A table of maximum atomic spin moment and change in volume per atom for point defects in crystals that contain oxygen

The table lists the maximum atomic spin moment and change in volume per atom of 13 point defects in crystals that contain oxygen, calculated with LDA in Quantum ESPRESSO.

```json
[
  {"crystal": "ZrO2", "crystal structure": "P4_2/nmc", "defect": "P-doped, cell of 24 atoms", "max. spin moment of an atom (μB)": 0.25, "change in volume (%)": 7.55},
  {"crystal": "Na2SO4", "crystal structure": "Fddd", "defect": "16.7% V", "max. spin moment of an atom (μB)": 0.14, "change in volume (%)": 2.07},
  {"crystal": "SrTiO3", "crystal structure": "I4/mcm", "defect": "16.7% N", "max. spin moment of an atom (μB)": 0.49, "change in volume (%)": 1.87},
  {"crystal": "In2Si2O7", "crystal structure": "C2/m", "defect": "14.3% N", "max. spin moment of an atom (μB)": 0.45, "change in volume (%)": 1.86},
  {"crystal": "MgZnO2", "crystal structure": "R3m", "defect": "Ag-doped, cell of 32 atoms", "max. spin moment of an atom (μB)": 0.29, "change in volume (%)": 1.79},
  {"crystal": "HfTi3O8", "crystal structure": "P2/m", "defect": "12.5% N", "max. spin moment of an atom (μB)": 0.52, "change in volume (%)": 1.58},
  {"crystal": "LaAlO3", "crystal structure": "R-3c", "defect": "16.7% N", "max. spin moment of an atom (μB)": 0.53, "change in volume (%)": 1.50},
  {"crystal": "ZrHf2TiO8", "crystal structure": "P-4m2", "defect": "N-doped, cell of 24 atoms", "max. spin moment of an atom (μB)": 0.47, "change in volume (%)": 0.61},
  {"crystal": "Sr2HfRuO6", "crystal structure": "I4/m", "defect": "4.17% F", "max. spin moment of an atom (μB)": 0.92, "change in volume (%)": 0.56},
  {"crystal": "SnO2", "crystal structure": "rutile", "defect": "6.25% N, +3% biaxial strain in the (001) plane", "max. spin moment of an atom (μB)": 0.67, "change in volume (%)": 0.48},
  {"crystal": "ZrHf3O8", "crystal structure": "Pmm2", "defect": "V-doped, cell of 24 atoms", "max. spin moment of an atom (μB)": 0.72, "change in volume (%)": 0.24},
  {"crystal": "LaCrO3", "crystal structure": "Pnma", "defect": "4.17% N", "max. spin moment of an atom (μB)": 2.15, "change in volume (%)": -0.33},
  {"crystal": "Li3Ti2Ni2O8", "crystal structure": "C2/m", "defect": "Co-doped, cell of 30 atoms", "max. spin moment of an atom (μB)": 1.44, "change in volume (%)": -0.49}
]
```

Crystals with a larger change in volume per atom tend to have a smaller maximum atomic spin moment. SrTiO3 with 16.7% N is an exception: its change in volume per atom is larger than that of Ag-doped MgZnO2 (1.87 % against 1.79 %), yet its maximum atomic spin moment is larger (0.49 μB against 0.29 μB).

Comparing HfTi3O8 with 12.5% N with N-doped ZrHf2TiO8 gives a further deviation, since HfTi3O8 with 12.5% N combines the larger change in volume per atom (1.58 %, against 0.61 % for N-doped ZrHf2TiO8) with the larger maximum atomic spin moment (0.52 μB, against 0.47 μB). Among these crystals, the maximum atomic spin moment is largest for LaCrO3 with 4.17% N (2.15 μB) and smallest for Na2SO4 with 16.7% V (0.14 μB).